**Crystals of space group I4/mmm: minimum optical phonon frequency and volume per atom**

I computed minimum optical phonon frequency and volume per atom for 11 crystals of space group I4/mmm with PET-MAD-S 1.6+D3(BJ), using UPET. The results are in the table.

<table>
<tr><th>crystal</th><th>min. optical phonon at Γ (cm⁻¹)</th><th>volume per atom (Å³)</th></tr>
<tr><td>Sc4AlN5</td><td>-67.2</td><td>10.608</td></tr>
<tr><td>Sc4GaN5</td><td>38.6</td><td>10.824</td></tr>
<tr><td>Sc4InN5</td><td>119.7</td><td>11.409</td></tr>
<tr><td>YSc4N5</td><td>137.8</td><td>11.867</td></tr>
<tr><td>Sr2TiO4</td><td>122.8</td><td>13.482</td></tr>
<tr><td>NaBrF</td><td>51.8</td><td>18.810</td></tr>
<tr><td>Ag5Cl4F</td><td>-28.6</td><td>20.967</td></tr>
<tr><td>Ca4CBr4</td><td>61.9</td><td>24.336</td></tr>
<tr><td>Ag5I4F</td><td>-37.7</td><td>27.071</td></tr>
<tr><td>Ca4CI4</td><td>61.9</td><td>28.829</td></tr>
<tr><td>Ba3Y2S6</td><td>27.5</td><td>30.131</td></tr>
</table>

There is no obvious link between the volume per atom and the minimum optical phonon frequency in these data. The 3 crystals that contain fluorine have a mean minimum optical phonon frequency of -4.8 cm⁻¹. The others average 62.9 cm⁻¹. Along the group series Sc4AlN5 -67.2 cm⁻¹, Sc4GaN5 38.6 cm⁻¹, Sc4InN5 119.7 cm⁻¹, the minimum optical phonon frequency grows without a break. Where the table shows a frequency below zero, the mode is imaginary. So the structure, in this form, is not stable.